The table below gives calculated values of the defect formation energy and maximum shift of a host atom for 20 hydrogen interstitials. All calculations used MACE-MPA-0 as implemented in MACE.

\begin{tabular}{lrrrr}
\hline
crystal & crystal structure & defect & defect formation energy (eV) & max. shift of a host atom (Å) \\
\hline
TaC & rock salt & H interstitial, cell of 33 atoms & 1.7 & 0.09 \\
Al7GaN8 & Pmm2 & H interstitial, cell of 33 atoms & 1.6 & 0.20 \\
GaN & zinc blende & H interstitial, cell of 33 atoms & 1.3 & 0.15 \\
GaIn3P4 & P-43m & H interstitial, cell of 33 atoms & 1.0 & 0.70 \\
Zr3HfN4 & Pm-3m & H interstitial, cell of 33 atoms & 0.9 & 0.15 \\
ScAlCO & P6\_3mc & H interstitial, cell of 33 atoms & 0.8 & 0.12 \\
SiGeO4 & Pc & H interstitial, cell of 25 atoms & 0.8 & 0.52 \\
GeO2 & P4\_2/mnm & H interstitial, cell of 25 atoms & 0.3 & 0.25 \\
GaP & R-3m & H interstitial, cell of 29 atoms & 0.3 & 0.43 \\
Si3N4 & I-43d & H interstitial, cell of 29 atoms & 0.3 & 0.09 \\
RhRu11 & Amm2 & H interstitial, cell of 37 atoms & 0.3 & 0.03 \\
Al2GaInSe6 & R3 & H interstitial, cell of 31 atoms & 0.2 & 0.35 \\
GaIn5N6 & P3m1 & H interstitial, cell of 37 atoms & 0.2 & 0.63 \\
Sc2Ni2SnTe & R3m & H interstitial, cell of 25 atoms & 0.1 & 0.11 \\
LuAl2 & cubic Laves & H interstitial, cell of 25 atoms & 0.1 & 0.07 \\
ScAl & R-3m & H interstitial, +4.5\% biaxial strain in the (111) plane, cell of 33 atoms & 0.1 & 0.28 \\
TiO2 & P4\_2/mnm & H interstitial, cell of 25 atoms & -0.2 & 0.25 \\
TaNbN & P31m & H interstitial, cell of 28 atoms & -0.3 & 0.03 \\
In2SiGeO7 & Cm & H interstitial, cell of 34 atoms & -0.6 & 0.90 \\
SrLi4 & P6\_3/mmc & H interstitial, cell of 31 atoms & -0.8 & 0.41 \\
\hline
\end{tabular}

For these crystals, knowing the maximum shift of a host atom gives little indication of the defect formation energy. For the 4 entries that contain indium, the mean maximum shift of a host atom is 0.65 Å, against 0.20 Å for the others. Only neutral defects are treated, and their energies correspond to atoms exchanged with the pure elements.